For 11 crystals that contain nickel, formation energy and volume per atom were computed. The method was PBE, and the program was VASP. The table shows the results. The column for mean atomic mass is not a result of the calculations. It is taken from the formula.

| crystal | formation energy (eV/atom) | volume per atom (Å³) | mean atomic mass (u) |
|---|---|---|---|
| CoNi2IrSi4 (Pm) | -0.56 | 12.76 | 60.11 |
| Tm2Ga5NiSn2 (P4mm) | -0.28 | 20.56 | 98.26 |
| Mn2Co3Ni3 (P4mm) | -0.01 | 11.15 | 57.84 |
| Co3Ni11As4P3 (P-6) | -0.32 | 12.03 | 57.86 |
| HoGa4Ni (Cmcm) | -0.53 | 17.14 | 83.75 |
| InNi3N (Pm-3m) | -0.09 | 11.66 | 60.98 |
| NiSb3 (Im-3) | -0.14 | 24.74 | 105.99 |
| Fe4Ni2Mo6C (Fd-3m) | -0.03 | 12.56 | 71.42 |
| Ni3Pt2 (C2/m) | -0.08 | 12.99 | 113.25 |
| NiAgRu2 (P4mm) | 0.24 | 14.12 | 92.18 |
| Fe3NiSi (P2_13) | -0.26 | 11.35 | 50.86 |

NiSb3 has the largest volume per atom in the table, 24.74 Å³. The smallest volume per atom belongs to Mn2Co3Ni3, with 11.15 Å³. Sorted by mean atomic mass, the crystals show a mostly rising volume per atom. A crystal with a higher mean atomic mass usually has a larger volume per atom. Ni3Pt2 does not follow this. Its mean atomic mass is higher than that of Tm2Ga5NiSn2, 113.25 u against 98.26 u. Yet its volume per atom is smaller: 12.99 Å³ against 20.56 Å³.

Limitation: the calculations do not establish that each crystal can be made. Some are purely hypothetical.